### Calculated gap between filled and empty levels and maximum atomic spin moment of point defects in crystals that contain oxygen

Below are the gap between filled and empty levels and maximum atomic spin moment of 9 point defects in crystals that contain oxygen. They were calculated with PBEsol. The program was SIESTA 5.4.2. Before these calculations, the structures were relaxed with another method. That method was LDA.

<table>
<tr><th>crystal</th><th>crystal structure</th><th>defect</th><th>gap between filled and empty levels (eV)</th><th>max. spin moment of an atom (μB)</th></tr>
<tr><td>Si3GeO8</td><td>C2</td><td>Si vacancy (site 2 of 2), cell of 23 atoms</td><td>1.2</td><td>0.971</td></tr>
<tr><td>SnO2</td><td>rutile</td><td>25% N, +3% biaxial strain in the (001) plane</td><td>0.4</td><td>0.765</td></tr>
<tr><td>BaSrTi2O6</td><td>Cm</td><td>Ti vacancy (site 1 of 2), cell of 29 atoms</td><td>0.0</td><td>0.744</td></tr>
<tr><td>ZrHfO4</td><td>P-4m2</td><td>Zr vacancy, −0.75% biaxial strain in the (001) plane, cell of 23 atoms</td><td>0.1</td><td>0.588</td></tr>
<tr><td>Zr3HfO8</td><td>Pmm2</td><td>N-doped, cell of 24 atoms</td><td>0.2</td><td>0.519</td></tr>
<tr><td>Al3GaO6</td><td>R3</td><td>Zr-doped, cell of 40 atoms</td><td>0.0</td><td>0.517</td></tr>
<tr><td>La2O3</td><td>C2/m</td><td>La vacancy, −2.4% biaxial strain in the (10-10) plane, cell of 29 atoms</td><td>0.0</td><td>0.301</td></tr>
<tr><td>Si3SnO8</td><td>Cmmm</td><td>B-doped, cell of 24 atoms</td><td>0.0</td><td>0.278</td></tr>
<tr><td>LiAsO3</td><td>R-3</td><td>Ge-doped, cell of 40 atoms</td><td>0.0</td><td>0.096</td></tr>
</table>

The largest maximum atomic spin moment belongs to the Si vacancy in Si3GeO8. The smallest maximum atomic spin moment belongs to Ge-doped LiAsO3. The table shows a tendency. The gap between filled and empty levels mostly grows with the maximum atomic spin moment. The Ti vacancy in BaSrTi2O6 and N-doped Zr3HfO8 form an exception. The Ti vacancy in BaSrTi2O6 has the larger maximum atomic spin moment of the two, with 0.744 μB against 0.519 μB. Its gap between filled and empty levels, however, is smaller, with 0.0 eV against 0.2 eV.